### Calculated minimum direct gaps of crystals that contain tellurium

Listed here are 6 crystals that contain tellurium together with their minimum direct gaps. The calculations used PBEsol0 as implemented in PySCF. Before these calculations, all structures had been relaxed with rev-vdW-DF2. The mean atomic mass is not a calculated result. It follows from the formula.

| crystal | structure | mean atomic mass (u) | minimum direct gap (eV) |
|---|---|---|---|
| Ge4Te2SeS | Pm | 82 | 1.5 |
| Ge2Sn2Te2SeS | Pm | 94 | 1.2 |
| WMoTe3S | P3m1 | 116 | 1.4 |
| MoTe2 | P6_3/mmc | 117 | 2.2 |
| WMoTe4 | P-6m2 | 132 | 2.1 |
| WTe2 | P6_3/mmc | 146 | 2.2 |

WMoTe3S and MoTe2 match closely in mean atomic mass (116 u, 117 u) and still differ clearly in minimum direct gap (1.4 eV, 2.2 eV). On the whole, minimum direct gap follows mean atomic mass: where the mean atomic mass is higher, the minimum direct gap tends to be larger. Ge2Sn2Te2SeS and Ge4Te2SeS go against this: Ge2Sn2Te2SeS has the higher mean atomic mass of the two (94 u against 82 u), yet its minimum direct gap is smaller, 1.2 eV against 1.5 eV. For the 3 entries that contain sulfur, the mean minimum direct gap comes to 1.4 eV, while the rest come to 2.2 eV.